# Lattice parameter a, density and basal-plane product of resistivity and mean free path of crystals of space group P4/mmm

Consider the 15 crystals of space group P4/mmm in the table below, whose lattice parameter a, density and basal-plane product of resistivity and mean free path have been obtained from LDA calculations run in VASP 6.6.1.

| crystal | a (Å) | density (g/cm³) | basal-plane product of resistivity and mean free path (×10⁻¹⁶ Ω m²) |
|---|---|---|---|
| IrW | 2.7357 | 21.47 | 7.174 |
| AuPt | 2.7818 | 20.73 | 6.576 |
| TiCu | 2.6193 | 7.02 | 4.545 |
| ZrNbC2 | 3.2105 | 7.43 | 10.651 |
| TiAl2Ni | 2.8004 | 4.99 | 11.240 |
| TiGa | 2.7488 | 6.68 | 8.252 |
| TiAl2Pt | 2.8775 | 8.36 | 22.233 |
| RhW | 2.7080 | 16.79 | 7.116 |
| ZnPt | 2.8209 | 15.79 | 12.492 |
| CoW | 2.6200 | 16.21 | 7.054 |
| TiAl | 2.7678 | 4.05 | 7.773 |
| CuW | 2.5939 | 15.42 | 4.935 |
| NiMo | 2.5945 | 10.28 | 4.604 |
| NbMo | 2.6312 | 9.57 | 6.026 |
| AgPt | 2.7340 | 16.37 | 6.595 |

The basal-plane product of resistivity and mean free path ranges from 4.545 ×10⁻¹⁶ Ω m² for TiCu up to 22.233 ×10⁻¹⁶ Ω m² for TiAl2Pt. The basal-plane product of resistivity and mean free path and the lattice parameter a tend to rise together: where the basal-plane product of resistivity and mean free path is larger, the lattice parameter a is usually larger too. A case that runs against it is IrW, whose basal-plane product of resistivity and mean free path of 7.174 ×10⁻¹⁶ Ω m² exceeds the 6.576 ×10⁻¹⁶ Ω m² of AuPt, while its lattice parameter a of 2.7357 Å is smaller than the value for AuPt, 2.7818 Å. Along CoW 7.054 ×10⁻¹⁶ Ω m², RhW 7.116 ×10⁻¹⁶ Ω m², IrW 7.174 ×10⁻¹⁶ Ω m², where only one element is exchanged for its heavier neighbour in the same group, the basal-plane product of resistivity and mean free path goes up each time.